So we have 17 crystals of space group P3m1. For each, the table shows the Poisson's ratio, mean nearest-neighbour distance and bulk modulus, calculated with PET-OMat-S. The code was UPET.

| crystal | Poisson's ratio | mean nearest-neighbour distance (Å) | bulk modulus (GPa) |
|---|---|---|---|
| Si2Ge3Sn | 0.231 | 2.4680 | 59 |
| HfNbWC3 | 0.244 | 2.2340 | 286 |
| AlIn2P3 | 0.271 | 2.4722 | 66 |
| In2CS | 0.273 | 2.3012 | 62 |
| TiNbCo8W2 | 0.298 | 2.4592 | 210 |
| NbVCN | 0.304 | 2.1475 | 290 |
| MgZn2CdS4 | 0.330 | 2.4087 | 60 |
| Mg3TeSeS | 0.344 | 2.5693 | 42 |
| Mg2ZnTe2S | 0.347 | 2.6074 | 39 |
| Ca2PH | 0.358 | 2.5335 | 27 |
| Ni3PtSiGe | 0.384 | 2.4070 | 193 |
| CuPd2Sb | 0.393 | 2.6376 | 99 |
| TaRuCN | 0.407 | 2.1217 | 243 |
| NiPdGe | 0.416 | 2.4477 | 108 |
| Al4Ni2Ru2Mo | 0.440 | 2.4250 | 134 |
| VPbAsN | 0.442 | 2.2618 | 79 |
| InCuSn | 0.444 | 2.7248 | 50 |

Now compare the bulk modulus with the mean nearest-neighbour distance. A higher bulk modulus mostly comes with a smaller mean nearest-neighbour distance. But look at TiNbCo8W2 and In2CS. TiNbCo8W2 has the higher bulk modulus, 210 GPa against 62 GPa. Yet its mean nearest-neighbour distance is larger: 2.4592 Å against 2.3012 Å. The bulk modulus runs from 27 GPa for Ca2PH up to 290 GPa for NbVCN. Mean bulk modulus: 262 GPa for the 3 crystals that contain niobium, 90 GPa for the others.